### A table of Drude plasma energy and volume per atom for crystals that contain lithium

The table lists the Drude plasma energy and volume per atom of 8 crystals that contain lithium, all calculated with PBEsol in VASP.

```
crystal	structure	Drude plasma energy (eV)	volume per atom (Å³)
LiSc	C2/m	2.577	20.722
Ca2LiAl	Heusler	2.822	26.677
Na5Li	P-3m1	5.798	33.549
Li2MgTl	Heusler	6.670	18.529
LiIn2Pd	Heusler	6.848	17.264
Li2AlPd	F-43m	7.427	13.750
Li2InAg	F-43m	7.441	17.026
LiCu3	Cu3Au type	7.670	11.446
```

At 33.549 Å³, the volume per atom of Na5Li is the largest in the table. At the other end stands LiCu3, whose volume per atom of 11.446 Å³ is the smallest. The Drude plasma energy and the volume per atom largely run against each other: a higher Drude plasma energy usually comes with a smaller volume per atom. Not every pair fits, however. Compared with LiSc, Na5Li has the higher Drude plasma energy, 5.798 eV against 2.577 eV, and still its volume per atom of 33.549 Å³ is larger than the 20.722 Å³ of LiSc.